This table holds calculated work function and density of states near the Fermi level for 13 films with (111) faces. The calculations were done in CP2K 2026.2 at the PBE level. All structures come from a preceding relaxation carried out with PBEsol.

| crystal | crystal structure | film | work function (eV) | DOS within 0.2 eV of the Fermi level (states/eV per atom) |
|---|---|---|---|---|
| Au(111) | – | 12 Å, Au at the surface | 5.261 | 0.30 |
| CoSi2(111) | fluorite | 6.1 Å | 5.163 | 0.56 |
| Ru(111) | fcc | 8.7 Å | 4.979 | 1.61 |
| TaCo3(111) | Cu3Au type | 8.3 Å | 4.878 | 1.55 |
| Cu(111) | fcc | 10.3 Å | 4.866 | 0.32 |
| TiPd3(111) | Cu3Au type | 8.9 Å | 4.796 | 0.45 |
| NbCo3(111) | Cu3Au type | 6.2 Å | 4.635 | 1.69 |
| MgPd3(111) | Cu3Au type | 6.8 Å | 4.588 | 1.13 |
| ScAl3(111) | Cu3Au type | 11.8 Å | 4.543 | 0.47 |
| Co3Cu2Si4(111) | – | 9 Å, Cu at the surface | 4.341 | 0.36 |
| Ti3Au(111) | Cu3Au type | 9.3 Å | 4.270 | 1.59 |
| LaB6(111) | Pm-3m | 9.5 Å | 4.146 | 0.07 |
| Li4Zn3Cd(111) | – | 14 Å, Cd at the surface | 3.820 | 0.41 |

Sorting the crystals by work function does not bring the density of states near the Fermi level into any recognisable order. No crystal in the table exceeds the density of states near the Fermi level of NbCo3(111), which is 1.69 states/eV per atom, and none falls below that of LaB6(111), which is 0.07 states/eV per atom. The work function hardly differs between TaCo3(111) (4.878 eV) and Cu(111) (4.866 eV), while the density of states near the Fermi level does: 1.55 states/eV per atom for TaCo3(111), 0.32 states/eV per atom for Cu(111).